We calculated the density of states near the Fermi level and volume per atom of 10 crystals that contain osmium with PBEsol as implemented in GPAW, and the values are collected in the table. The mean atomic mass in the table was obtained from the chemical formula and was not a result of the calculations.

| crystal | structure | DOS within 0.2 eV of the Fermi level (states/eV per atom) | mean atomic mass (u) | volume per atom (Å³) |
|---|---|---|---|---|
| OsSi | CsCl type | 0.139 | 109.16 | 12.649 |
| Ta2OsW | Heusler | 0.273 | 183.99 | 16.073 |
| OsO2 | rutile | 0.463 | 74.08 | 10.445 |
| Ta2VOs | Heusler | 0.599 | 150.77 | 15.434 |
| AlOs2Mo | Heusler | 0.603 | 125.85 | 14.136 |
| Hg3Os4Si3 | C2/m | 0.605 | 144.69 | 17.044 |
| Li2NbOsS6 | R-3 | 0.716 | 48.94 | 17.150 |
| GaFe4Os2Sn | Amm2 | 0.951 | 99.03 | 13.335 |
| NbOs2 | cubic Laves | 0.996 | 157.79 | 15.629 |
| Os3Si | Fm-3m | 1.346 | 149.69 | 13.704 |

Of the crystals in the table, Os3Si had the highest density of states near the Fermi level (1.346 states/eV per atom) and OsSi the lowest density of states near the Fermi level (0.139 states/eV per atom). Within this table, the density of states near the Fermi level could not be predicted from the volume per atom.